# Point defects in crystals that contain carbon: density of states near the Fermi level and change in volume per atom

For 9 point defects in crystals that contain carbon, the density of states near the Fermi level and change in volume per atom were calculated at the PBE level in VASP 6.6.1. The results are tabulated below.

| crystal | crystal structure | defect | DOS within 0.4 eV of the Fermi level (states/eV per atom) | change in volume (%) |
|---|---|---|---|---|
| ScTaInC | P-6m2 | 25% Pb | 0.340 | 0.45 |
| HfTiNbC3 | P3m1 | 25% Zr | 0.266 | 0.35 |
| GeSn2C | P-4m2 | 12.5% N | 0.234 | 0.16 |
| ZrNb5CN5 | P3m1 | 20% O | 0.302 | 0.67 |
| Ti3CN2 | P-3m1 | 25% P | 0.415 | 9.21 |
| LaC2 | I4/mmm | Ba-doped, cell of 24 atoms | 0.326 | 3.25 |
| WSiC2 | R3m | 25% Ga | 0.335 | 2.64 |
| Hf2CO | R-3m | 14.3% N | 0.271 | −0.25 |
| Hf2Ti3C2N3 | I4/mmm | 10% P | 0.349 | 2.35 |

As a rule, where the density of states near the Fermi level was higher, the change in volume per atom was larger too. Against the tendency, ScTaInC with 25% Pb shows a higher density of states near the Fermi level than Ba-doped LaC2 (0.340 states/eV per atom vs. 0.326 states/eV per atom), while its change in volume per atom is smaller (0.45 % vs. 3.25 %). A mean density of states near the Fermi level of 0.355 states/eV per atom was found for the 3 crystals that contain nitrogen, compared with 0.295 states/eV per atom for the remainder. The density of states near the Fermi level was highest for Ti3CN2 with 25% P (0.415 states/eV per atom) and lowest for GeSn2C with 12.5% N (0.234 states/eV per atom).